Calculated density of states near the Fermi level, density and mean nearest-neighbour distance for crystals that contain silicon

We report the density of states near the Fermi level, density and mean nearest-neighbour distance of 10 crystals that contain silicon. Each value was calculated with r2SCAN, as implemented in the unnamed code.

```
crystal,DOS within 0.2 eV of the Fermi level (states/eV per atom),density (g/cm³),mean nearest-neighbour distance (Å)
Ta2SiGe (Pmm2),0.343,11.77,2.6748
Sc2V2SiGe (P4mm),0.549,4.82,2.6200
Zr2TaSi2 (P4/mbm),0.382,7.91,2.5918
TaSi2 (Cmcm),0.367,8.80,2.5136
PtSi2 (Pnnm),0.311,8.70,2.3917
Ni2Pd3PtSi3 (Amm2),0.210,10.05,2.3602
Al3Co4Si (R3),0.757,6.26,2.3133
TaSi4Ge4C (Imm2),0.384,5.12,2.2622
VMoSi2C4 (P3m1),0.443,4.68,1.9062
WSiO4 (Cmmm),0.223,8.18,1.8067
```

A higher density of states near the Fermi level is, in most cases, accompanied by a lower density. Ta2SiGe departs from this trend. Its density of states near the Fermi level is higher than that of WSiO4 (0.343 states/eV per atom against 0.223 states/eV per atom), yet its density is higher (11.77 g/cm³ against 8.18 g/cm³). Ta2SiGe has the highest density in the table, and VMoSi2C4 has the lowest density.